# Computed maximum shift of a host atom, outward shift of the neighbours, defect formation energy and density of states near the Fermi level of hafnium vacancies

We calculated the maximum shift of a host atom, outward shift of the neighbours, defect formation energy and density of states near the Fermi level of 8 hafnium vacancies. The method was r2SCAN+D3(BJ), and the program was the unnamed code. The results fill the table below.

<table>
<tr><th>crystal</th><th>crystal structure</th><th>defect</th><th>max. shift of a host atom (Å)</th><th>mean outward shift of neighbours (Å)</th><th>defect formation energy (eV)</th><th>DOS within 0.4 eV of the Fermi level (states/eV per atom)</th></tr>
<tr><td>HfTaTeSe3</td><td>Pm</td><td>Hf vacancy (next to 3 Se and 3 Te), cell of 23 atoms</td><td>0.33</td><td>-0.049</td><td>3.93</td><td>0.352</td></tr>
<tr><td>ZrHfTe2S2</td><td>P3m1</td><td>Hf vacancy, cell of 23 atoms</td><td>0.44</td><td>-0.021</td><td>5.15</td><td>0.177</td></tr>
<tr><td>HfPtTe2Se2</td><td>P3m1</td><td>Hf vacancy, cell of 23 atoms</td><td>0.37</td><td>0.102</td><td>5.19</td><td>0.297</td></tr>
<tr><td>ZrHfTe2Se2</td><td>P3m1</td><td>Hf vacancy, cell of 23 atoms</td><td>0.46</td><td>0.129</td><td>5.24</td><td>0.202</td></tr>
<tr><td>Hf2Te3S</td><td>C2/m</td><td>Hf vacancy (8-fold site), cell of 35 atoms</td><td>0.33</td><td>0.298</td><td>5.32</td><td>0.278</td></tr>
<tr><td>Hf5Te3Se7</td><td>P3m1</td><td>Hf vacancy (site 3 of 5), cell of 59 atoms</td><td>0.85</td><td>0.036</td><td>6.52</td><td>0.184</td></tr>
<tr><td>Hf2TeSe2S</td><td>Pm</td><td>Hf vacancy (next to 2 S, 3 Se and 1 Te), cell of 23 atoms</td><td>0.61</td><td>0.096</td><td>6.96</td><td>0.296</td></tr>
<tr><td>Hf3SnSe8</td><td>P-3m1</td><td>Hf vacancy, cell of 35 atoms</td><td>0.13</td><td>-0.002</td><td>8.22</td><td>0.412</td></tr>
</table>

At the top for density of states near the Fermi level stands the Hf vacancy in Hf3SnSe8, with 0.412 states/eV per atom. At the bottom stands the Hf vacancy in ZrHfTe2S2, with 0.177 states/eV per atom. Crystals with a larger maximum shift of a host atom mostly have a lower density of states near the Fermi level. The rule is not strict, though. The Hf vacancy in Hf2TeSe2S and the Hf vacancy in ZrHfTe2S2 go against the trend. The maximum shift of a host atom is 0.61 Å for the Hf vacancy in Hf2TeSe2S and 0.44 Å for the Hf vacancy in ZrHfTe2S2. But the density of states near the Fermi level is 0.296 states/eV per atom for the Hf vacancy in Hf2TeSe2S and 0.177 states/eV per atom for the Hf vacancy in ZrHfTe2S2, so it is higher for the Hf vacancy in Hf2TeSe2S.

Two points about the defects. They are neutral, and their energies are for atoms exchanged with the pure elements.